For 10 crystals of four elements, we calculated the Debye temperature, elastic constant C44 and minimum optical phonon frequency with MACE-MPA-0 in MACE 0.3.16, and the results are collected in the table below.

```
crystal      structure  elastic Debye temperature (K)  C44 (GPa)  min. optical phonon at Γ (cm⁻¹)
HfTi2CN2         P-3m1                          696.1     185.49                              120
ZrMoCN            P3m1                          532.8      82.37                               63
Al5CuWMo        P4/mmm                          456.1     104.90                              100
Ba2GaOsO6        Fm-3m                          398.9      83.04                              121
HfVSiC             R3m                          372.9      52.42                              130
MgHgC2O6           R-3                          342.8      15.00                              102
Zn4TeSe2S         P3m1                          246.3      18.93                               22
DyTlTeSe           R3m                          169.8      20.32                               38
In3AgSb2Se2      P-4m2                          166.5      19.42                               31
CsKSnCl6         F-43m                          132.9       5.29                              -28
```

A higher Debye temperature is, for most entries, accompanied by a higher minimum optical phonon frequency. Exceptions do occur. ZrMoCN has a higher Debye temperature than HfVSiC (532.8 K against 372.9 K), yet its minimum optical phonon frequency is lower (63 cm⁻¹ against 130 cm⁻¹). Of the crystals in the table, 3 contain selenium. Their mean minimum optical phonon frequency is 30 cm⁻¹, whereas that of the others is 87 cm⁻¹. At 130 cm⁻¹, the minimum optical phonon frequency of HfVSiC is the highest in the table. That of CsKSnCl6, -28 cm⁻¹, is the lowest. In the phonon frequencies listed in the table, negative values denote imaginary frequencies, which indicate that the structure is not stable in this form.